Below are 8 crystals that contain germanium. For each, density of states near the Fermi level, Poisson's ratio and transverse speed of sound were computed with r2SCAN in GPAW 26.7.0.

```
crystal,DOS within 0.2 eV of the Fermi level (states/eV per atom),Poisson's ratio,transverse speed of sound (km/s)
Be2Ge (antifluorite),0.08,0.24,4.003
NbGe2 (I4/mmm),0.29,0.18,3.929
WGe (WC type),0.27,0.28,2.890
GeSn (wurtzite),0.02,0.24,2.524
GeSn (Pmma),0.06,0.24,2.468
CoGe (CsCl type),0.25,0.39,2.151
GeSn (rock salt),0.51,0.33,1.928
Zn2Ge (antifluorite),0.18,0.37,1.831
```

Where the transverse speed of sound is higher, the Poisson's ratio is mostly lower. WGe and GeSn (Pmma) go against this. WGe has the higher transverse speed of sound (2.890 km/s against 2.468 km/s) but the higher Poisson's ratio (0.28 against 0.24).